Defect formation energy and maximum gap near the Fermi level for point defects in crystals that contain sulfur

The table lists the defect formation energy and maximum gap near the Fermi level of 10 point defects in crystals that contain sulfur, calculated with PBE+D3(BJ) in VASP.

| crystal | crystal structure | defect | defect formation energy (eV) | max. gap near the Fermi level (eV) |
|---|---|---|---|---|
| Ga4Se3S | P3m1 | S-on-Se antisite (site 2 of 3), cell of 32 atoms | -0.326 | 0.932 |
| HfSnSe2S2 | P3m1 | Se-on-S antisite (next to 3 Sn), cell of 24 atoms | 0.244 | 0.626 |
| GaInS2 | P-6m2 | In-on-Ga antisite, cell of 32 atoms | 0.266 | 1.057 |
| BiSBr | Pnma | Br-on-S antisite, cell of 24 atoms | 0.573 | 1.911 |
| Pd3P2S8 | P-3m1 | S-on-Pd antisite, cell of 26 atoms | 1.653 | 1.417 |
| W3MoS8 | P-6m2 | H interstitial, cell of 49 atoms | 1.657 | 0.414 |
| PtSnS4 | P2/m | S interstitial, cell of 25 atoms | 1.893 | 0.225 |
| WMoS4 | P-3m1 | S interstitial, cell of 49 atoms | 2.272 | 0.361 |
| Mo2SeS3 | Pmm2 | Se interstitial, cell of 25 atoms | 3.070 | 0.221 |
| HfSeS | P2/m | Hf vacancy (next to 4 S and 2 Se), −3% biaxial strain in the (100) plane, cell of 23 atoms | 7.250 | 0.267 |

The defect formation energy and the maximum gap near the Fermi level tend to move in opposite directions: where the defect formation energy is higher, the maximum gap near the Fermi level is usually smaller. An exception appears with the Br-on-S antisite in BiSBr, whose defect formation energy of 0.573 eV exceeds that of the S-on-Se antisite in Ga4Se3S (-0.326 eV). Its maximum gap near the Fermi level, 1.911 eV, is nevertheless larger than that of the S-on-Se antisite in Ga4Se3S, 0.932 eV. The S-on-Pd antisite in Pd3P2S8 and the Se-on-S antisite in HfSnSe2S2 also go against the trend: the S-on-Pd antisite in Pd3P2S8 has the higher defect formation energy (1.653 eV against 0.244 eV), yet its maximum gap near the Fermi level is larger than that of the Se-on-S antisite in HfSnSe2S2 (1.417 eV against 0.626 eV). Similar defect formation energies do not imply similar maximum gaps near the Fermi level: the S-on-Pd antisite in Pd3P2S8 and the H interstitial in W3MoS8 have defect formation energies of 1.653 eV and 1.657 eV but maximum gaps near the Fermi level of 1.417 eV and 0.414 eV. Across the table the maximum gap near the Fermi level ranges from 0.221 eV for the Se interstitial in Mo2SeS3 to 1.911 eV for the Br-on-S antisite in BiSBr. Crystals that contain molybdenum (3 of them) average 0.332 eV in maximum gap near the Fermi level, compared with 0.919 eV for the remaining entries. The pure elements serve as the reservoir for added or removed atoms, and all defects are neutral.